UPET 0.3.1 calculations with PET-MAD-S 1.6+D3(BJ) provided the substitution energy and change in volume per atom of the 10 arsenic-doped crystals in the table.

\begin{tabular}{lrrrr}
\hline
crystal & crystal structure & defect & substitution energy (eV) & change in volume (\%) \\
\hline
CsRbAgSbCl6 & F-43m & As-doped, cell of 40 atoms & 0.81 & -1.86 \\
BiSb3Te6 & R3m & As-doped, cell of 30 atoms & 0.60 & -1.82 \\
HfSnSeS3 & P3m1 & As-doped, cell of 24 atoms & 2.26 & -1.33 \\
SbI3 & R-3 & As-doped, cell of 32 atoms & 0.72 & -1.20 \\
Zr2HfSe4S2 & P3m1 & As-doped, cell of 36 atoms & 2.18 & -0.94 \\
ZrHfS4 & P2/m & As-doped, +2\% biaxial strain in the (100) plane, cell of 24 atoms & 2.74 & -0.57 \\
GeSeS & P3m1 & As-doped, cell of 27 atoms & 1.58 & -0.26 \\
MoSeS & P-6m2 & As-doped, cell of 36 atoms & 0.99 & -0.08 \\
GaP & R-3m & As-doped, +0.75\% biaxial strain in the (0001) plane, cell of 28 atoms & 0.22 & 0.37 \\
WMo3S8 & Pmm2 & As-doped, cell of 24 atoms & 1.51 & 0.71 \\
\hline
\end{tabular}

Among the crystals listed, the substitution energy gives no clear indication of the change in volume per atom. The 3 crystals in the table that contain antimony differ in mean change in volume per atom from the others: -1.63 % compared with -0.30 %. Energies are for neutral defects. Atoms removed from or added to the crystal are taken from or returned to the pure elements.